For each of 10 point defects in crystals that contain gallium, the outward shift of the neighbours, density of states near the Fermi level and defect formation energy were calculated using PBE as implemented in the unnamed plane-wave code, and the results are collected in the following table.

| crystal | crystal structure | defect | mean outward shift of neighbours (Å) | DOS within 0.4 eV of the Fermi level (states/eV per atom) | defect formation energy (eV) |
|---|---|---|---|---|---|
| GaIn2SbAs2 | P-3m1 | As vacancy, −0.8% biaxial strain in the (0001) plane, cell of 23 atoms | -0.094 | 0.42 | 0.2 |
| GaCuS2 | Pmn2_1 | Cu vacancy, cell of 31 atoms | -0.039 | 0.13 | 0.4 |
| GaB6As | C2 | B vacancy (site 3 of 12), cell of 31 atoms | -0.033 | 0.11 | 2.0 |
| Ga2InAu2 | P6_3/mmc | Au-on-In antisite, cell of 30 atoms | -0.011 | 0.38 | 0.6 |
| Sc2Ta2GaAs | F222 | Ga-on-As antisite, cell of 36 atoms | -0.004 | 0.56 | 1.5 |
| Ga3Ge2 | R-3m | Ge-on-Ga antisite (next to 9 Ga and 3 Ge), cell of 35 atoms | -0.002 | 0.44 | -0.1 |
| Ga2SbP | R3m | P-on-Ga antisite (next to 1 P and 3 Sb), cell of 28 atoms | 0.014 | 0.16 | 1.7 |
| Al5GaAs6 | C2/m | Ga-on-Al antisite (site 2 of 3), cell of 36 atoms | 0.034 | 0.30 | 0.6 |
| ScGa2InSe6 | P-3m1 | Ga-on-Sc antisite, cell of 40 atoms | 0.140 | 0.28 | 2.5 |
| Ga8AuSb | C2 | Sb-on-Ga antisite (7-fold site), cell of 30 atoms | 0.150 | 0.40 | 0.3 |

We find no consistent trend linking the outward shift of the neighbours to the defect formation energy among the entries listed.

Defect energies are reported for neutral defects, with atoms exchanged with the pure elements.